Calculated net spin moment per atom and volume per atom in crystals that contain manganese

Calculated net spin moment per atom and volume per atom are given here for 15 crystals that contain manganese. The method is PBE, and the program is VASP.

| crystal | structure | net moment per atom (μB) | volume per atom (Å³) |
|---|---|---|---|
| Mn3BiSb | R-3m | 1.842 | 18.64 |
| Mn3CuAs2 | Pnma | 1.292 | 13.72 |
| MnCdTe2 | P312 | 1.215 | 26.93 |
| Mn21Al2B6 | Fm-3m | 0.733 | 10.20 |
| VMn5P4 | Cmc2_1 | 0.728 | 12.32 |
| Mn2Ga7Pb3 | C2/c | 0.423 | 20.50 |
| La2MnRuSi2 | P-4m2 | 0.356 | 21.17 |
| Ti2Mn3Si3 | Ima2 | 0.182 | 13.07 |
| Y6Mn7Al16 | I4/mmm | 0.019 | 17.69 |
| MnGa2Ni3W2 | Pn-3m | 0.000 | 12.95 |
| MnSi12C2 | Imma | 0.000 | 14.64 |
| Zr2Mn3P3 | Ama2 | 0.000 | 16.42 |
| YMn4Al8 | I4/mmm | 0.000 | 15.10 |
| Y3MnNi5 | R-3 | 0.000 | 16.82 |
| Nb4Mn5Fe3 | Amm2 | 0.000 | 13.19 |

No clear link between the volume per atom and the net spin moment per atom appears in these data.